# Elastic constant C33 and bulk modulus for crystals that contain yttrium

Set: 11 crystals that contain yttrium. Quantities: elastic constant C33 and bulk modulus. Source: LDA calculations in SIESTA.

| crystal | C33 (GPa) | bulk modulus (GPa) |
|---|---|---|
| YAlN2 (R-3m) | 434.18 | 205.1 |
| YSc2GaN4 (P4/mmm) | 395.12 | 198.3 |
| YSc2InN4 (P4/mmm) | 373.53 | 198.1 |
| YSc2InN4 (I-4m2) | 367.31 | 197.8 |
| YScN2 (P4/mmm) | 407.53 | 196.1 |
| YInN2 (P4/mmm) | 317.84 | 172.9 |
| YAsO4 (I4_1/amd) | 328.69 | 147.7 |
| YGaN2 (P-4m2) | 178.30 | 141.3 |
| YAgO2 (R-3m) | 290.23 | 123.5 |
| YAlAs2 (P4/mmm) | 166.16 | 81.5 |
| LiYTe2 (R-3m) | 62.81 | 39.9 |

A higher elastic constant C33 usually goes with a higher bulk modulus in this table. Not all pairs follow the trend. YScN2 has a higher elastic constant C33 than YSc2InN4 (P4/mmm) (407.53 GPa vs. 373.53 GPa). Its bulk modulus is lower, though: 196.1 GPa vs. 198.1 GPa. Split the table by whether the crystals contain nitrogen. The 7 that do have a mean bulk modulus of 187.1 GPa. The others have 98.1 GPa. Top of the range in bulk modulus: YAlN2, 205.1 GPa. Bottom: LiYTe2, 39.9 GPa.